### Crystals of space group P6_3/mmc: volumes per atom

Using GPAW with PBEsol+D3, the volumes per atom were calculated for 10 crystals of space group P6_3/mmc, and the results are collected below. The mean atomic mass is not a calculated result but follows directly from the chemical formula.

| crystal | mean atomic mass (u) | volume per atom (Å³) |
|---|---|---|
| GaSe | 74 | 23.790 |
| GaTe | 99 | 28.985 |
| Li3As | 24 | 15.242 |
| InSe | 97 | 28.137 |
| KZnP | 45 | 23.313 |
| SrAl2Bi2 | 112 | 30.942 |
| CaCuAs | 60 | 18.708 |
| C | 12 | 5.601 |
| InTe | 121 | 33.878 |
| KCuP | 45 | 21.786 |

Volume per atom and mean atomic mass broadly go together in this set, with a larger volume per atom usually matched by a higher mean atomic mass. KZnP and CaCuAs run against this tendency. The volume per atom of KZnP is larger (23.313 Å³ against 18.708 Å³), yet its mean atomic mass is lower (45 u against 60 u). Of all entries, the volume per atom is largest for InTe, at 33.878 Å³, and smallest for C, at 5.601 Å³.